What follows is a table of 19 point defects in crystals that contain titanium, each given with its maximum atomic spin moment and density of states near the Fermi level. None of these figures was measured: they come from calculations with PBE, carried out in GPAW.

| crystal | crystal structure | defect | max. spin moment of an atom (μB) | DOS within 0.4 eV of the Fermi level (states/eV per atom) |
|---|---|---|---|---|
| TiCrCo4 | F-43m | Co-on-Ti antisite, cell of 24 atoms | 2.39 | 1.50 |
| Ti3Ir | Pm-3n | Fe-doped, cell of 32 atoms | 0.15 | 1.37 |
| ScTiCo4 | F-43m | Hf-doped, cell of 24 atoms | 0.94 | 1.29 |
| TiFe2 | P6_3/mmc | 8.33% Mn | 3.15 | 1.10 |
| TiCu4W | F-43m | 25% Ta | 0.64 | 1.08 |
| TiCdNiTe4 | – | Cd vacancy, sheet, cell of 27 atoms | 0.47 | 0.87 |
| Ti3V2Ge3 | P6_3/mcm | Fe-doped, cell of 32 atoms | 1.90 | 0.78 |
| TiMnP2 | P-3m1 | 5.56% Se | 2.37 | 0.72 |
| Mg7Ti | P-6m2 | Li-doped, cell of 24 atoms | 1.00 | 0.69 |
| Ti2RuRe | Heusler | V-doped, cell of 32 atoms | 1.65 | 0.64 |
| TiCl3 | – | 12.5% Pb, sheet | 0.72 | 0.58 |
| Ti4Al11Ni | P4mm | 9.09% Si | 0.00 | 0.49 |
| TiTaV2C4 | P2/c | 12.5% Cr | 1.40 | 0.43 |
| Ti3NiCu2S8 | R-3m | Pd-doped, cell of 28 atoms | 0.91 | 0.43 |
| TiCrO4 | Cmmm | Fe-doped, cell of 24 atoms | 2.01 | 0.40 |
| Ti3Al2W3C4 | P-3m1 | 16.7% Fe | 2.70 | 0.40 |
| TiBr3 | – | 16.7% Te, sheet | 0.42 | 0.34 |
| TiSe2 | – | V-doped, sheet, cell of 36 atoms | 1.15 | 0.33 |
| TiWCN | P3m1 | 25% Zr | 0.53 | 0.30 |

In this table, the density of states near the Fermi level and the maximum atomic spin moment show no clear relation to each other. Those 3 crystals that contain nickel average 0.46 μB in maximum atomic spin moment, while the remaining ones average 1.45 μB.

Similar densities of states near the Fermi level of 1.10 states/eV per atom and 1.08 states/eV per atom conceal a clear difference in maximum atomic spin moment between TiFe2 with 8.33% Mn and TiCu4W with 25% Ta: 3.15 μB compared with 0.64 μB. Among these crystals, TiFe2 with 8.33% Mn has the largest maximum atomic spin moment, at 3.15 μB, and Ti4Al11Ni with 9.09% Si the smallest, at 0.00 μB.